**Crystals that contain gallium: density and volume per atom**

All values in the table below are results of calculations with PBE in VASP. They give the density and volume per atom of 12 crystals that contain gallium.

```
crystal      structure  density (g/cm³)  volume per atom (Å³)
AlGa2InS6           Cm             3.77                20.863
AlGa2InP4         P222             3.80                22.146
GaNO4           P3_221             3.86                10.588
Al2Ga3InAs6         Cm             4.65                24.605
AlGa2BN4            Cm             4.87                 9.939
GaIn7As4P4        Pmm2             4.94                27.253
GaCd2CuSe4       I-42m             5.36                26.120
GaIn5Sb5As          Cm             5.37                34.227
VGaGeC             R3m             5.46                15.604
La2ScGaO6        Fm-3m             6.38                12.719
LaGaPd2Sb         Pma2             8.34                21.623
TaNbGa2Fe4        R-3m            10.23                12.912
```

The largest volume per atom in the table belongs to GaIn5Sb5As, with 34.227 Å³, and the smallest to AlGa2BN4, with 9.939 Å³. A relation between the density and the volume per atom is not apparent from these data. For any crystal, density follows from two quantities: the mean atomic mass and the volume per atom. Dividing the first, in u, by the second, in Å³, and multiplying by 1.6605 gives the density in g/cm³. The densities obtained with PBE are usually slightly too low, since the volumes it gives are slightly larger than measured. Calculations of this kind do not establish whether all of these crystals can be made. Some of them exist only on paper.